Here we have calculated the band gaps for 6 crystals with the zinc-blende structure that contain arsenic, using PBE as the method and Elk as the program, and collected the results in a table. The values of mean atomic mass are not outcomes of the calculations but follow from the formula of each crystal.

```json
[
  {"crystal": "BAs", "band gap (eV)": 1.2, "mean atomic mass (u)": 42.87},
  {"crystal": "AlAs", "band gap (eV)": 1.5, "mean atomic mass (u)": 50.95},
  {"crystal": "TiAs", "band gap (eV)": 0.0, "mean atomic mass (u)": 61.39},
  {"crystal": "GaAs", "band gap (eV)": 0.1, "mean atomic mass (u)": 72.32},
  {"crystal": "InAs", "band gap (eV)": 0.0, "mean atomic mass (u)": 94.87},
  {"crystal": "LaAs", "band gap (eV)": 1.4, "mean atomic mass (u)": 106.92}
]
```

If we follow one element down its group, as in BAs 1.2 eV, AlAs 1.5 eV, GaAs 0.1 eV, InAs 0.0 eV, the band gap goes up at some steps and down at others. Knowing the band gap of a crystal in this table does not tell us much about its mean atomic mass, since the two show no clear relation here. Keep in mind that PBE tends to give band gaps that are smaller than those found in measurements.